The maximum gap near the Fermi level and maximum atomic spin moment shown for these 11 point defects in crystals that contain oxygen come from PBE+D3(BJ) calculations run in SIESTA. The geometries used here had been relaxed with PBE.

```
crystal    crystal structure                                      defect  max. gap near the Fermi level (eV)  max. spin moment of an atom (μB)
AlGaO3                    Cm                   N-doped, cell of 30 atoms                               1.524                               0.8
Mg2GeSnO6                 R3                Ge vacancy, cell of 39 atoms                               2.354                               0.6
Mg5ZnO6                 P2/m                   N-doped, cell of 24 atoms                               2.353                               0.6
MgZnO2                  P3m1                  Cu-doped, cell of 32 atoms                               0.964                               0.6
ZnCO3                   R-3c                  Au-doped, cell of 30 atoms                               2.123                               0.5
GaInCdO4                Imma                In vacancy, cell of 27 atoms                               0.808                               0.5
MgZnAl4O8              F-43m                Al vacancy, cell of 27 atoms                               3.591                               0.4
MgZn2O3                   Cm  Mg vacancy (site 1 of 2), cell of 23 atoms                               1.529                               0.4
AlInO3                   R3c                Al vacancy, cell of 39 atoms                               2.195                               0.4
Al2O3                   C2/m                                    12.5% Ge                               2.098                               0.3
ZnSnO3                   R-3                  In-doped, cell of 40 atoms                               1.273                               0.1
```

The maximum gap near the Fermi level does not follow the maximum atomic spin moment in any clear way here. At 3.591 eV, the maximum gap near the Fermi level of the Al vacancy in MgZnAl4O8 is the largest in the table. That of the In vacancy in GaInCdO4, at 0.808 eV, is the smallest.